The density of states near the Fermi level, volume per atom and density of crystals that contain tellurium

The table below gives the density of states near the Fermi level, volume per atom and density of 15 crystals that contain tellurium. All values come from PBEsol calculations carried out in the unnamed code.

```
crystal             DOS within 0.2 eV of the Fermi level (states/eV per atom)  volume per atom (Å³)  density (g/cm³)
BaCuTe2 (P4/nmm)                                                          0.2                 29.39             6.44
ZnSnTe2 (Cm)                                                              0.2                 27.47             6.64
Pt2TeSe2S (Cm)                                                            0.3                 20.58             9.52
YAgTeO (P3m1)                                                             0.3                 22.41             6.31
TlCu2Te2 (I4/mmm)                                                         0.3                 23.50             8.29
Hg2TeS (Pmmn)                                                             0.4                 23.73             9.81
La2BiTe (I4_1/amd)                                                        0.5                 33.96             7.51
Ni2TeSe (P-6m2)                                                           0.6                 16.24             8.28
Nb2Te3 (C2/m)                                                             0.6                 23.68             7.97
FeSbTeC (Pmn2_1)                                                          0.7                 18.75             7.03
NbTe2 (CdI2 type)                                                         0.7                 25.51             7.55
TiNiTe4 (P2/m)                                                            0.7                 24.16             7.07
Fe3TeO6 (R3)                                                              0.7                 10.84             5.99
Lu3ZrTe4 (Pm-3m)                                                          0.8                 25.83             9.05
YTe (WC type)                                                             1.3                 28.31             6.35
```

La2BiTe shows the largest volume per atom in the table (33.96 Å³), while Fe3TeO6 shows the smallest (10.84 Å³). The data reveal no systematic link between the volume per atom and the density. A simple relation connects density with composition and structure. The mean atomic mass in u, divided by the volume per atom in Å³, gives the density once the result is multiplied by 1.6605 to convert it to g/cm³. For Hg2TeS the volume per atom is 23.73 Å³, for TiNiTe4 it is 24.16 Å³, almost the same. The density, in contrast, differs clearly: 9.81 g/cm³ and 7.07 g/cm³.